For this screening we calculated the gap between filled and empty levels and defect formation energy of 9 point defects in crystals that contain nitrogen using PBEsol as implemented in Quantum ESPRESSO, and the results are collected in the table.

| crystal | crystal structure | defect | gap between filled and empty levels (eV) | defect formation energy (eV) |
|---|---|---|---|---|
| B5P4N | Cm | B vacancy (site 1 of 5), cell of 29 atoms | 0.000 | 3.453 |
| Sn3N4 | P6_3/m | N interstitial, cell of 29 atoms | 0.000 | 0.710 |
| Si3N4 | I-43d | Li interstitial, cell of 29 atoms | 0.000 | 4.100 |
| MgGa2GeN4 | Pmm2 | Ge-on-Ga antisite, cell of 32 atoms | 0.000 | 1.673 |
| Al2GaIn3N6 | P3m1 | Ga-on-Al antisite (site 2 of 2), cell of 36 atoms | 0.532 | 1.575 |
| InAlN2 | P3m1 | N-on-Al antisite, cell of 36 atoms | 0.586 | 7.462 |
| ScInN2 | Pmm2 | In-on-Sc antisite (site 3 of 3), cell of 24 atoms | 1.414 | 4.190 |
| GaAlN2 | P3m1 | Ga-on-Al antisite, −2% biaxial strain in the (0001) plane, cell of 36 atoms | 2.825 | 1.808 |
| Al3GaB2N6 | Cm | Ga-on-B antisite (site 1 of 2), cell of 36 atoms | 3.810 | 0.844 |

The gap between filled and empty levels does not follow the defect formation energy in any obvious way here. Averaged over the 4 crystals that contain aluminium, the gap between filled and empty levels is 1.938 eV. For the others it is 0.283 eV. Defect energies are for neutral defects, with atoms exchanged with the pure elements.